### Mean nearest-neighbour distance, band gap and density of crystals of three elements

Below are 8 crystals of three elements. For each, the mean nearest-neighbour distance, band gap and density are given. The values come from TPSS calculations in VASP.

```
crystal	structure	mean nearest-neighbour distance (Å)	band gap (eV)	density (g/cm³)
NbCrSi	P-62m	2.467	0.00	6.93
K2PtC2	P-3m1	2.128	0.99	4.02
Si4GeSn3	P2	2.499	0.00	4.33
Ga4As3P	Pm	2.425	0.73	4.92
CdZnS2	P-4m2	2.418	1.56	4.39
SrMg2Bi2	P-3m1	3.052	0.62	5.69
VWC	P3m1	2.056	0.00	11.78
SrCaO2	P4/mmm	2.507	3.43	4.20
```

Of all entries, SrMg2Bi2 has the largest mean nearest-neighbour distance: 3.052 Å. At the other end is VWC, with 2.056 Å. No consistent relation between the mean nearest-neighbour distance and the density appears in this set.